Work function, mean nearest-neighbour distance and density of states near the Fermi level of films that contain niobium

The table lists 14 films that contain niobium with their work function, mean nearest-neighbour distance and density of states near the Fermi level. All values come from PBEsol calculations run in the unnamed code.

| crystal | crystal structure | film | work function (eV) | mean nearest-neighbour distance (Å) | DOS within 0.2 eV of the Fermi level (states/eV per atom) |
|---|---|---|---|---|---|
| NbO(110) | Pm-3m | 13.8 Å | 3.39 | 2.068 | 0.57 |
| Nb5W2(100) | I4/mmm | 4.8 Å | 3.65 | 2.634 | 0.88 |
| Ti3Nb3Bi2(10-10) | R32 | 8.7 Å | 3.77 | 2.694 | 1.09 |
| Ta2Nb3WC3(11-20) | – | 9 Å, W at the surface | 3.81 | 2.116 | 0.74 |
| HfTa2NbC4(010) | C2/m | 7.9 Å | 3.83 | 2.147 | 0.36 |
| ZrTaNb2N4(11-20) | P3m1 | 6.0 Å | 3.89 | 2.069 | 0.63 |
| TiNbSi4(0001) | – | 9 Å, Ti at the surface | 3.93 | 2.559 | 0.73 |
| Ta3Nb2W5(100) | – | 8 Å, Nb at the surface | 4.01 | 2.670 | 1.03 |
| NbN(11-20) | WC type | 10.3 Å | 4.11 | 2.153 | 0.47 |
| Nb2WCN2(010) | Amm2 | 7.3 Å | 4.21 | 2.121 | 0.49 |
| NbMoSi4(0001) | – | 9 Å, Mo at the surface | 4.48 | 2.508 | 0.64 |
| NbAlMo(11-20) | P3m1 | 9.0 Å | 4.51 | 2.632 | 0.88 |
| Ta2NbN3(10-10) | P-62c | 13.5 Å | 4.55 | 2.042 | 0.38 |
| NbIr(101) | – | 9 Å, Nb at the surface | 4.70 | 2.687 | 0.88 |

Now compare the work function with the density of states near the Fermi level. In this table there is no clear relation between them. The work function of Ti3Nb3Bi2(10-10) is 3.77 eV. That of Ta2Nb3WC3(11-20) is 3.81 eV, nearly the same. But their density of states near the Fermi level values, 1.09 states/eV per atom and 0.74 states/eV per atom, are clearly apart.